### Computed density and volume per atom across crystals of space group Cm

Calculated with PBEsol in the unnamed plane-wave code, the density and volume per atom of 12 crystals of space group Cm are collected in the table below. Of the quantities shown, the mean atomic mass is the one set by the formula alone.

| crystal | density (g/cm³) | volume per atom (Å³) | mean atomic mass (u) |
|---|---|---|---|
| SiSn | 4.6 | 26.6 | 73.40 |
| SiGe6Sn4C | 5.5 | 23.8 | 79.23 |
| ZnCd2Hg2S5 | 6.0 | 23.7 | 85.17 |
| Si4Ge4SnPbC2 | 5.4 | 19.4 | 62.73 |
| Ni3Ag2Sn2 | 9.2 | 16.2 | 89.89 |
| Co3Ni3Sn4TeS3 | 7.8 | 16.0 | 75.11 |
| HfMn5As4 | 8.6 | 14.5 | 75.29 |
| Ti3TaSi8 | 5.4 | 14.1 | 45.77 |
| ZrHfTi2O8 | 5.2 | 13.2 | 41.12 |
| HfTiNb2O8 | 6.0 | 12.4 | 45.01 |
| Sc2In4O9 | 6.5 | 11.8 | 46.21 |
| B6AsN5 | 4.1 | 7.0 | 17.48 |

In most pairs, the crystal with the higher mean atomic mass also has the larger volume per atom. The tendency fails for Ni3Ag2Sn2 and SiSn. Although Ni3Ag2Sn2 has the higher mean atomic mass, 89.89 u against 73.40 u, its volume per atom of 16.2 Å³ is smaller than the 26.6 Å³ of SiSn.